## Sheets that contain selenium: minimum direct gap and mean nearest-neighbour distance

The table below lists the minimum direct gap and mean nearest-neighbour distance of 14 sheets that contain selenium, calculated with LDA in SIESTA.

| crystal | form | minimum direct gap (eV) | mean nearest-neighbour distance (Å) |
|---|---|---|---|
| Pt3Se5S | 2 layers | 0.31 | 2.47 |
| ZrSeS2 | 2 layers | 0.54 | 2.41 |
| Sn2SeS | 2 layers | 0.65 | 2.66 |
| HfPtTe2Se2 | single layer | 0.66 | 2.60 |
| GaBiTeSe2 | single layer | 0.71 | 2.75 |
| Ga2TeSe | turned 180°, Te over a hollow | 0.93 | 2.49 |
| Ga3Tl3Te2Se4 | single layer | 0.95 | 2.55 |
| GeSe | single layer | 0.97 | 2.54 |
| Pt2SnSe3S3 | 2 layers | 0.99 | 2.44 |
| ZrSe2 | 2 layers | 1.02 | 2.67 |
| GaSe | 4 layers | 1.10 | 2.44 |
| HfSe2 | 4 layers | 1.27 | 2.64 |
| ZnSnSe2 | single layer | 1.37 | 2.56 |
| W2TeSe3 | single layer | 1.53 | 2.57 |

The largest mean nearest-neighbour distance in the table belongs to GaBiTeSe2, at 2.75 Å, while the smallest is that of ZrSeS2, at 2.41 Å. There is no evident relation in this table between the minimum direct gap of a crystal and its mean nearest-neighbour distance.